We calculated the minimum direct gap, volume per atom and density of 8 crystals that contain titanium with PBE+U. The calculations were run in SIESTA 5.4.2, and the results are collected in the table below. The mean atomic mass is not a result of the calculations. It follows directly from the chemical formula.

| crystal | structure | minimum direct gap (eV) | volume per atom (Å³) | mean atomic mass (u) | density (g/cm³) |
|---|---|---|---|---|---|
| Ba3Ti2SnO9 | P4/mmm | 2.0 | 13.75 | 51.36 | 6.2 |
| BaTi2PbO6 | Pmm2 | 2.3 | 13.09 | 53.63 | 6.8 |
| TiGe2S2O4 | P1 | 2.3 | 18.23 | 35.69 | 3.3 |
| Ba2CaTi3O9 | Cmm2 | 2.4 | 12.91 | 40.16 | 5.2 |
| SrCaTi2O6 | Pmm2 | 2.5 | 12.15 | 31.94 | 4.4 |
| SrCaTi2O6 | Imm2 | 2.5 | 12.07 | 31.94 | 4.4 |
| TiO2 | Pbcn | 2.7 | 10.67 | 26.62 | 4.1 |
| CaTiO3 | cubic perovskite | 2.8 | 11.94 | 27.19 | 3.8 |

- The largest minimum direct gap in the table belongs to CaTiO3 (2.8 eV). The smallest minimum direct gap belongs to Ba3Ti2SnO9 (2.0 eV).
- Broadly, the volume per atom moves against the minimum direct gap: a larger minimum direct gap mostly goes with a smaller volume per atom.
- TiGe2S2O4 and Ba3Ti2SnO9 show an exception. The minimum direct gap is larger for TiGe2S2O4 (2.3 eV, against 2.0 eV for Ba3Ti2SnO9), yet the volume per atom of TiGe2S2O4 is larger: 18.23 Å³ against 13.75 Å³.
- For the 3 crystals that contain barium, the mean minimum direct gap comes to 2.2 eV. The remaining crystals give a mean of 2.6 eV.